## The band gap, electron affinity and ionisation energy of sheets that contain germanium

The table below gives the band gap, electron affinity and ionisation energy of 6 sheets that contain germanium, calculated with WC in GPAW 26.7.0. Keep in mind that the structures were not relaxed with the same method: the relaxation was done with PBEsol.

| crystal | band gap (eV) | electron affinity (eV) | ionisation energy (eV) |
|---|---|---|---|
| GeSnSe4 | 0.21 | 5.5 | 5.73 |
| GeO | 2.09 | 3.5 | 5.58 |
| Ge4SeS3 | 1.14 | 3.5 | 4.60 |
| Ge2SeS | 1.06 | 3.5 | 4.54 |
| Ge4Se3S | 0.94 | 3.5 | 4.46 |
| GeSe | 0.85 | 3.5 | 4.38 |

In most cases, going to a crystal with a larger band gap brings a smaller electron affinity.